Point defects in crystals that contain tin: gap between filled and empty levels, maximum shift of a host atom and outward shift of the neighbours

The table lists the gap between filled and empty levels, maximum shift of a host atom and outward shift of the neighbours of 8 point defects in crystals that contain tin, calculated with GFN1-xTB in tblite.

```
crystal,crystal structure,defect,gap between filled and empty levels (eV),max. shift of a host atom (Å),mean outward shift of neighbours (Å)
Si7SnC8,Pm,"Si vacancy (site 5 of 7), cell of 31 atoms",0.205,0.75,0.4
Si5Ge6Sn,Cm,"Sn-on-Ge antisite (site 5 of 6), cell of 36 atoms",0.274,0.16,0.1
Si3Ge4Sn,P3m1,"Si-on-Ge antisite (site 5 of 8), cell of 48 atoms",0.000,0.06,0.0
Si4SnC5,R3m,"C vacancy (site 5 of 5), cell of 39 atoms",0.000,0.49,-0.2
Si5SnC6,P3m1,"C vacancy (site 2 of 6), cell of 47 atoms",0.000,0.64,-0.2
Si4Ge3Sn,P3m1,"Si-on-Sn antisite, cell of 32 atoms",0.000,0.21,-0.2
Ge7Sn,P3m1,"Sn vacancy, cell of 31 atoms",0.000,0.42,-0.3
Si4Ge5Sn,Cm,"Ge vacancy (site 5 of 5), cell of 29 atoms",0.000,1.86,-0.5
```

The Si vacancy in Si7SnC8 has the largest outward shift of the neighbours in the table, 0.4 Å. The Ge vacancy in Si4Ge5Sn has the smallest outward shift of the neighbours, −0.5 Å. Crystals with a larger gap between filled and empty levels mostly have a larger outward shift of the neighbours. The tendency does not hold for the Sn-on-Ge antisite in Si5Ge6Sn against the Si vacancy in Si7SnC8. With a gap between filled and empty levels of 0.274 eV against 0.205 eV, the Sn-on-Ge antisite in Si5Ge6Sn still has an outward shift of the neighbours of 0.1 Å, which is smaller than the 0.4 Å of the Si vacancy in Si7SnC8.